### Computed formation energy and mean nearest-neighbour distance, crystals that contain germanium

This table holds the formation energy and mean nearest-neighbour distance of 8 crystals that contain germanium, calculated with vdW-DF-cx in SIESTA. Unlike the other columns, the mean atomic mass follows directly from the formula.

```
crystal,formation energy (eV/atom),mean nearest-neighbour distance (Å),mean atomic mass (u)
Co4SiGe3 (R3),-0.3090,2.346,60
NiIrGe2 (P2_1/m),-0.2615,2.426,99
GeO2 (P6_422),-1.5029,1.768,35
LiTlGe (half-Heusler),-0.0796,2.818,95
Ge4Se3S (Pm),-0.3581,2.570,70
GeSe (NiAs type),-0.2294,2.864,76
In2Ge (antifluorite),0.1112,2.971,101
SiGePb2 (C2/m),0.3469,2.573,129
```

The mean nearest-neighbour distance ranges from 1.768 Å for GeO2 to 2.971 Å for In2Ge. On the whole, the mean nearest-neighbour distance is larger where the formation energy is higher. An exception is SiGePb2: its formation energy is higher than that of GeSe (0.3469 eV/atom against -0.2294 eV/atom), yet its mean nearest-neighbour distance is smaller (2.573 Å against 2.864 Å).